**Outward shift of the neighbours, maximum shift of a host atom and maximum gap near the Fermi level of point defects in crystals that contain gallium**

Ran 7 point defects in crystals that contain gallium in VASP with LDA. The table lists the resulting outward shift of the neighbours, maximum shift of a host atom and maximum gap near the Fermi level.

<table>
<tr><th>crystal</th><th>crystal structure</th><th>defect</th><th>mean outward shift of neighbours (Å)</th><th>max. shift of a host atom (Å)</th><th>max. gap near the Fermi level (eV)</th></tr>
<tr><td>Al3Ga2Sb5</td><td>R3m</td><td>Ga-on-Al antisite (site 1 of 3), cell of 30 atoms</td><td>0.0</td><td>0.0</td><td>0.51</td></tr>
<tr><td>GaAlSb2</td><td>Cm</td><td>Al-on-Ga antisite (site 1 of 3), cell of 36 atoms</td><td>0.0</td><td>0.0</td><td>0.30</td></tr>
<tr><td>GaInN2</td><td>P3m1</td><td>N vacancy (site 5 of 6), cell of 35 atoms</td><td>-0.1</td><td>0.2</td><td>0.76</td></tr>
<tr><td>GaAlN2</td><td>P3m1</td><td>N-on-Al antisite, cell of 36 atoms</td><td>0.1</td><td>0.2</td><td>0.99</td></tr>
<tr><td>GaIn2AsP2</td><td>P3m1</td><td>Ga vacancy, cell of 23 atoms</td><td>-0.2</td><td>0.4</td><td>0.45</td></tr>
<tr><td>Al4GaAs5</td><td>Imm2</td><td>As vacancy (next to 3 Al and 1 Ga), cell of 29 atoms</td><td>-0.3</td><td>0.5</td><td>0.43</td></tr>
<tr><td>AlGa2In2As5</td><td>Cm</td><td>As vacancy (next to 3 Ga and 1 In), cell of 29 atoms</td><td>-0.2</td><td>1.0</td><td>0.21</td></tr>
</table>

The outward shift of the neighbours of the N-on-Al antisite in GaAlN2 is the largest here, 0.1 Å. That of the As vacancy in Al4GaAs5 is the smallest, -0.3 Å. Most crystals here follow one pattern. The larger the maximum shift of a host atom, the smaller the outward shift of the neighbours. A few break it. Not all pairs follow. For the N-on-Al antisite in GaAlN2, maximum shift of a host atom is 0.2 Å and outward shift of the neighbours is 0.1 Å. For the Ga-on-Al antisite in Al3Ga2Sb5, maximum shift of a host atom is 0.0 Å and outward shift of the neighbours is 0.0 Å. So the larger maximum shift of a host atom comes with the larger outward shift of the neighbours here. Split the table. The 3 crystals that contain arsenic have a mean outward shift of the neighbours of -0.2 Å. The remaining ones have 0.0 Å.